### Computed mean nearest-neighbour distance and formation energy for crystals that contain gold

Using the unnamed code, I obtained the mean nearest-neighbour distance and formation energy of 14 crystals that contain gold at the LDA level. These calculated values are listed in the table. Unlike the other columns, the mean atomic mass is not a result of the calculations but is fixed by the formula. The present results do not establish that every crystal considered here can be synthesized. Some of them are known only from calculations.

```
crystal       structure  mean nearest-neighbour distance (Å)  mean atomic mass (u)  formation energy (eV/atom)
GaAuO2           P4/mmm                                 2.04                 74.67                      -0.561
La2Mn3AuSi4       P-4m2                                 2.54                 75.19                      -0.529
La2Fe3AuSi4       P-4m2                                 2.48                 75.47                      -0.665
La2Co3AuSi4       P-4m2                                 2.50                 76.39                      -0.716
Mg2AgAu         Heusler                                 2.79                 88.36                      -0.471
LiAuSb            P-43m                                 2.73                108.56                      -0.229
AlAu               Cmmm                                 2.63                111.98                      -0.334
Cu3Au2Sn             C2                                 2.59                117.21                      -0.017
GaAuTeSe     I2_12_12_1                                 2.52                118.32                      -0.206
CuAuSb           P4/nmm                                 2.64                127.43                       0.163
Ag3Au             P-3m1                                 2.83                130.15                      -0.019
AgAu2Pt           P-6m2                                 2.79                174.22                      -0.001
Au5Sn               R32                                 2.87                183.93                      -0.058
AuPt          CsCl type                                 2.73                196.03                       0.124
```

The mean nearest-neighbour distance ranges from 2.04 Å for GaAuO2 to 2.87 Å for Au5Sn. On the whole, the mean atomic mass rises with the mean nearest-neighbour distance: where the mean nearest-neighbour distance is larger, the mean atomic mass is mostly higher too. An exception is Mg2AgAu: its mean nearest-neighbour distance of 2.79 Å is larger than that of GaAuTeSe (2.52 Å), but its mean atomic mass is lower, 88.36 u compared with 118.32 u.